Listed here are 18 crystals that contain iron with their maximum atomic spin moments, calculated with PBE in FLEUR. All structures were first relaxed with PBEsol. The column for mean atomic mass is derived from the formula alone.

| crystal | structure | mean atomic mass (u) | max. spin moment of an atom (μB) |
|---|---|---|---|
| AlFeCoNi | I4/mmm | 50.1 | 2.68 |
| GaFe2Co3 | P4/mmm | 59.7 | 2.77 |
| Fe3CoNi8 | Pmmm | 58.0 | 2.84 |
| Mn2FeCoNi10Pd2 | I4/mmm | 64.0 | 3.44 |
| NbFe | CsCl type | 74.4 | 1.18 |
| Fe3Co5 | Amm2 | 57.8 | 2.53 |
| MnFe2Ni9 | P-3m1 | 57.9 | 3.11 |
| Fe2PtOs | P4/mmm | 124.2 | 2.41 |
| FePt3 | P4/mmm | 160.3 | 3.30 |
| MnFe6Co | Amm2 | 56.1 | 2.35 |
| Mn3Fe13 | P4/mmm | 55.7 | 2.29 |
| FeNi | WC type | 57.3 | 2.39 |
| FeSb | Cmcm | 88.8 | 1.47 |
| AlFe3Co2Ni2 | I4mm | 53.7 | 2.77 |
| FeCo3Ni3Pt | P4mm | 75.5 | 2.74 |
| DyLuFe4 | F-43m | 93.5 | 5.10 |
| FeNi | CsCl type | 57.3 | 2.74 |
| FeNi | I4_1/amd | 57.3 | 2.60 |

The largest maximum atomic spin moment in the table is that of DyLuFe4, 5.10 μB. The smallest is that of NbFe, 1.18 μB. Across the table, the mean atomic mass does not predict the maximum atomic spin moment in any clear way.